The table lists 13 point defects in crystals that contain tellurium. For each one it gives the maximum shift of a host atom and maximum gap near the Fermi level. All values were calculated with PBE in the unnamed code.

| crystal | crystal structure | defect | max. shift of a host atom (Å) | max. gap near the Fermi level (eV) |
|---|---|---|---|---|
| Mg2ZnCdTe4 | P1 | Mg-on-Zn antisite (site 2 of 2), cell of 32 atoms | 0.109 | 1.48 |
| WMoTe4 | – | Mo-on-W antisite, sheet, cell of 36 atoms | 0.005 | 1.01 |
| Zn2CdTe3 | P3m1 | Cd-on-Zn antisite (site 1 of 2), cell of 24 atoms | 0.173 | 0.75 |
| Mg2Cd2TeSe3 | P3m1 | Se vacancy (next to 4 Mg), cell of 31 atoms | 0.538 | 0.68 |
| Mg4Te3S | P3m1 | H interstitial, cell of 33 atoms | 0.265 | 0.62 |
| BiSbTe3 | – | Te-on-Bi antisite, sheet, cell of 35 atoms | 0.128 | 0.62 |
| MgTe | rock salt | Te vacancy, cell of 53 atoms | 0.161 | 0.54 |
| Cd6TeSe4S | P3m1 | Cd vacancy (site 3 of 6), cell of 35 atoms | 0.296 | 0.38 |
| Ge3SnTe2Se2 | Pm | Ge vacancy (site 1 of 3), cell of 31 atoms | 0.234 | 0.37 |
| TeSe | C2 | H interstitial, cell of 37 atoms | 0.332 | 0.35 |
| Ge4Te3S | Cm | Ge-on-S antisite, cell of 32 atoms | 0.227 | 0.26 |
| CdHgTeS | P-4m2 | Hg vacancy, cell of 31 atoms | 0.938 | 0.25 |
| CrAgTe2 | R3m | Te-on-Cr antisite, cell of 28 atoms | 0.368 | 0.21 |

There is a clear trend. A larger maximum shift of a host atom tends to come with a smaller maximum gap near the Fermi level. A few crystals may break it. Not every crystal fits. The Se vacancy in Mg2Cd2TeSe3 has a larger maximum shift of a host atom than the Ge-on-S antisite in Ge4Te3S, 0.538 Å against 0.227 Å. Yet its maximum gap near the Fermi level is larger, 0.68 eV against 0.26 eV.